### Computed formation energy and volume per atom: crystals of space group Fd-3m

For this exercise we took 10 crystals of space group Fd-3m and calculated their formation energy and volume per atom with r2SCAN, using VASP. The results are in the table. Unlike the other columns, the mean atomic mass needed no calculation. We worked it out from the formula.

| crystal | formation energy (eV/atom) | mean atomic mass (u) | volume per atom (Å³) |
|---|---|---|---|
| La2Hf2O7 | −3.955 | 68 | 14.093 |
| Al2Si2O7 | −2.872 | 20 | 8.255 |
| V2Si2O7 | −2.807 | 25 | 8.629 |
| Y2Pb2O7 | −2.045 | 64 | 13.903 |
| MoO2 | −1.689 | 43 | 11.514 |
| ZrHfH4 | −0.580 | 46 | 8.900 |
| SnTe2 | −0.125 | 125 | 33.684 |
| GeSnTe2 | −0.122 | 112 | 29.427 |
| AuPd | −0.080 | 152 | 16.233 |
| MgAl | 0.098 | 26 | 18.746 |

The mean atomic mass and the volume per atom tended to move together. Crystals whose mean atomic mass was higher mostly had a volume per atom that was larger. Not all crystals followed this. Compared with MgAl, Y2Pb2O7 had a higher mean atomic mass, 64 u against 26 u, and still a smaller volume per atom, 13.903 Å³ against 18.746 Å³. The volume per atom was largest for SnTe2 at 33.684 Å³ and smallest for Al2Si2O7 at 8.255 Å³.